Point defects in crystals that contain silicon and their change in volume per atom and distance to the site's neighbours

The table below lists the change in volume per atom and distance to the site's neighbours of 11 point defects in crystals that contain silicon. All values were calculated with PET-OMat-S in UPET.

\begin{tabular}{lrrrr}
\hline
crystal & crystal structure & defect & change in volume (\%) & mean distance to neighbours (Å) \\
\hline
SiO2 & I-4m2 & 20\% Bi & 14.01 & 2.14 \\
TiSiC2 & R3m & Sb-doped, cell of 28 atoms & 2.93 & 2.15 \\
Si4SnC5 & R3m & 20\% B & 4.48 & 2.04 \\
SiGe & R3m & 12.5\% P, +0.5\% biaxial strain in the (0001) plane & -0.19 & 2.41 \\
Si3C & R-3m & 4.17\% P & 0.30 & 2.05 \\
Si2C3 & I-4m2 & 3.33\% B & 0.96 & 1.90 \\
Si2GeC & R3m & 12.5\% Sb & 8.40 & 2.41 \\
SiGeSnN4 & P2\_1/m & Sb-doped, cell of 28 atoms & 0.12 & 2.01 \\
Si3Ge2SnN8 & Pm & Sb-doped, cell of 28 atoms & 2.78 & 2.00 \\
Ca5Si3 & I4/mcm & Sn-doped, cell of 32 atoms & 1.51 & 3.35 \\
PtSi & Pnma & 6.25\% Ge & 0.62 & 2.68 \\
\hline
\end{tabular}

The change in volume per atom and the distance to the site's neighbours appear to vary independently of each other within this set. The change in volume per atom ranges from −0.19 % for SiGe with 12.5% P to 14.01 % for SiO2 with 20% Bi.